### Calculated volume per atom and density for crystals that contain tellurium

Here you find calculated volume per atom and density for 9 crystals that contain tellurium. The method is CHGNet 0.3.0, and the program is the chgnet package. The mean atomic mass is taken from the formula. It is not a result of the calculations.

| crystal | mean atomic mass (u) | volume per atom (Å³) | density (g/cm³) |
|---|---|---|---|
| CdTe (P3_121) | 120.00 | 32.6 | 6.12 |
| GeTe (NiAs type) | 100.11 | 27.3 | 6.09 |
| GeTe (zinc blende) | 100.11 | 36.6 | 4.55 |
| Pb3Te2Se (P-3m1) | 159.30 | 33.7 | 7.86 |
| PbTe (NiAs type) | 167.40 | 35.6 | 7.82 |
| Ba2TeSe (P4/mmm) | 120.31 | 40.9 | 4.89 |
| WMoTeO9 (P3m1) | 45.95 | 14.2 | 5.37 |
| MoTe2O9 (P4/mmm) | 41.26 | 14.2 | 4.83 |
| CdTe (rock salt) | 120.00 | 28.9 | 6.89 |

Crystals with a larger volume per atom tend to have a higher mean atomic mass as well. Not all crystals follow it. GeTe (zinc blende) has a larger volume per atom than CdTe (P3_121), 36.6 Å³ versus 32.6 Å³. Its mean atomic mass, however, is lower: 100.11 u versus 120.00 u.